## Computed mean nearest-neighbour distances for crystals of space group Cm that contain phosphorus

The table lists the mean nearest-neighbour distances of 9 crystals of space group Cm that contain phosphorus, which we calculate with PBEsol in VASP 6.6.1. The mean atomic mass follows from the formula alone and is not a result of the calculations.

| crystal | mean atomic mass (u) | mean nearest-neighbour distance (Å) |
|---|---|---|
| AlB6P3N4 | 17 | 1.7061 |
| AlGa3In2As3P3 | 65 | 2.4222 |
| In4B2As3P3 | 67 | 2.2087 |
| Al3In3As5P | 69 | 2.4904 |
| Ga2InSbAsP | 80 | 2.4498 |
| AlIn4Sb2P3 | 82 | 2.5371 |
| In4As3P | 89 | 2.5946 |
| Ba3Pd6SbAs2P3 | 94 | 2.6366 |
| GaInBiP | 106 | 2.5063 |

Ba3Pd6SbAs2P3 has the largest mean nearest-neighbour distance in the table (2.6366 Å), and AlB6P3N4 has the smallest mean nearest-neighbour distance (1.7061 Å). In most cases, the crystal with the larger mean nearest-neighbour distance also has the higher mean atomic mass. Compared with GaInBiP, In4As3P has a larger mean nearest-neighbour distance (2.5946 Å against 2.5063 Å) but a lower mean atomic mass (89 u against 106 u), contrary to the trend. Although the mean nearest-neighbour distance of Al3In3As5P (2.4904 Å) is close to that of GaInBiP (2.5063 Å), the two differ clearly in mean atomic mass, with 69 u and 106 u.